This table holds the ionisation energy, band gap and electron affinity of 13 films with (110) faces. The numbers come from HSE06@PBE calculations run in GPAW 26.7.0. The structures used here come from an earlier relaxation with PBEsol, which is another method.

```
crystal	crystal structure	film	ionisation energy (eV)	band gap (eV)	electron affinity (eV)
K3Sb(110)	Fm-3m	5.9 Å	2.46	0.58	1.9
C(110)	diamond	15.1 Å, H-capped	3.54	2.71	0.8
CaGeN2(110)	I-42d	3.8 Å	5.16	2.69	2.5
GaAs(110)	zinc blende	14.1 Å	5.25	1.34	3.9
Na2HF(110)	P4/mmm	7.0 Å	5.30	4.60	0.7
Li4PC2N3(110)	Amm2	8.0 Å	5.48	3.96	1.5
ZnCdTe2(110)	I-42d	8.9 Å	5.68	2.37	3.3
NaAgCl2(110)	P4/mmm	8.3 Å	6.18	3.01	3.2
AlP(110)	–	10 Å, P at the surface	6.20	1.68	4.5
NaCl(110)	rock salt	4.0 Å	7.53	5.77	1.8
Cs2SnCl6(110)	Fm-3m	11.0 Å	8.17	4.07	4.1
LuNbO4(110)	I4_1/amd	5.0 Å	8.71	5.51	3.2
HfSiO4(110)	I4_1/amd	4.7 Å	9.12	5.79	3.3
```

Compare the ionisation energy and band gap columns. Mostly, where the ionisation energy is higher, the band gap is larger too. Take AlP(110) and Na2HF(110). The ionisation energy of AlP(110) is higher (6.20 eV vs. 5.30 eV), but its band gap is smaller (1.68 eV vs. 4.60 eV). This goes against the trend.